# Calculated defect formation energy, maximum shift of a host atom and outward shift of the neighbours of point defects in crystals that contain selenium

For 8 point defects in crystals that contain selenium, we calculated the defect formation energy, maximum shift of a host atom and outward shift of the neighbours with PET-OMat-S as implemented in UPET 0.3.1.

```
crystal    crystal structure                                                                       defect  defect formation energy (eV)  max. shift of a host atom (Å)  mean outward shift of neighbours (Å)
Zn2TeSe                P-4m2                                                 Se vacancy, cell of 31 atoms                         3.163                          0.780                                 0.015
ZnCdSe2                P-4m2   Cd-on-Zn antisite, +3% biaxial strain in the (001) plane, cell of 32 atoms                         0.133                          0.157                                 0.157
Cd2SeS                 P-4m2  Se-on-S antisite, +1.5% biaxial strain in the (001) plane, cell of 32 atoms                         0.045                          0.088                                 0.088
VCu3Se4                P-43m                                                  V vacancy, cell of 31 atoms                         4.550                          0.076                                −0.049
ZnCdSeS                 P3m1                   Cd-on-Zn antisite (next to 1 S and 3 Se), cell of 32 atoms                         0.315                          0.142                                 0.139
Pb2SeS                  R-3m                                                  S vacancy, cell of 27 atoms                         2.099                          0.127                                −0.023
Ti6SeS5                P-6m2                                    S vacancy (site 1 of 3), cell of 35 atoms                         3.870                          0.053                                 0.042
Zn5TeSeS3               Imm2                             Se-on-S antisite (site 2 of 3), cell of 30 atoms                         0.202                          0.087                                 0.086
```

The outward shift of the neighbours is largest for the Cd-on-Zn antisite in ZnCdSe2 and smallest for the V vacancy in VCu3Se4. The defect formation energy mostly decreases as the outward shift of the neighbours increases, so a larger outward shift of the neighbours usually means a lower defect formation energy. The tendency does not hold for the S vacancy in Ti6SeS5 and the S vacancy in Pb2SeS. Although the S vacancy in Ti6SeS5 has a larger outward shift of the neighbours, 0.042 Å compared with −0.023 Å, its defect formation energy of 3.870 eV is higher than the 2.099 eV of the S vacancy in Pb2SeS. The mean outward shift of the neighbours is 0.128 Å among the 3 crystals that contain cadmium and 0.014 Å among the others.